Calculated energy above the bulk and layer spacing for sheets that contain scandium

The table contains 10 sheets that contain scandium together with their energy above the bulk and layer spacing, which were calculated with PET-MAD-S 1.6+D3(BJ) in UPET.

| crystal | form | energy above the bulk (J/m²) | layer spacing (Å) |
|---|---|---|---|
| ScHO2 | 2 layers | 0.94 | 6.406 |
| ScSbTe2Se | 2 layers | 0.47 | 10.051 |
| ScInSe3 | 3 layers | 0.43 | 9.702 |
| ScAuSeS | 2 layers | 0.42 | 6.337 |
| ScSb3Te4Se2 | 2 layers | 0.36 | 10.120 |
| ScBi2SbTe6 | 2 layers | 0.35 | 10.387 |
| ScBiSb2Te3Se3 | 2 layers | 0.34 | 10.051 |
| ScAgP2S6 | 2 layers | 0.33 | 6.448 |
| LaScTe3 | 2 layers | 0.27 | 10.376 |
| ScCl3 | 3 layers | 0.20 | 5.880 |

The energy above the bulk ranged from 0.20 J/m² for ScCl3 to 0.94 J/m² for ScHO2. Within this set of crystals, layer spacing and energy above the bulk showed no clear connection. Although the layer spacing of ScHO2 (6.406 Å) was very close to that of ScAgP2S6 (6.448 Å), the energy above the bulk was clearly different: 0.94 J/m² for ScHO2 and 0.33 J/m² for ScAgP2S6.